For 7 crystals of space group C2 that contain oxygen, the table reports the net spin moment per atom and band gap, computed at the r2SCAN level in VASP. The mean atomic mass is not a calculated result. It follows directly from the chemical formula.

| crystal | mean atomic mass (u) | net moment per atom (μB) | band gap (eV) |
|---|---|---|---|
| Ni4WMo3O16 | 40.1 | 0.333 | 1.34 |
| CaCo2Si4O12 | 24.3 | 0.421 | 0.44 |
| ZrTiFe2Pb2Bi2O12 | 63.8 | 0.500 | 1.58 |
| CaFe2Si4O12 | 24.0 | 0.526 | 1.81 |
| Li7Mn4RhO12 | 23.5 | 0.583 | 0.67 |
| Li7Mn4CoO12 | 21.6 | 0.583 | 0.63 |
| Li7Mn4IrO12 | 27.2 | 0.583 | 0.57 |

The mean atomic mass does not follow the band gap in any evident way within this set. Averaged over the 3 crystals that contain manganese, the band gap is 0.62 eV, while the remaining crystals average 1.29 eV. CaFe2Si4O12 shows the largest band gap in the set, 1.81 eV, while CaCo2Si4O12 shows the smallest, 0.44 eV. The series Li7Mn4CoO12 0.63 eV, Li7Mn4RhO12 0.67 eV, Li7Mn4IrO12 0.57 eV shows the band gap rising at some steps and falling at others.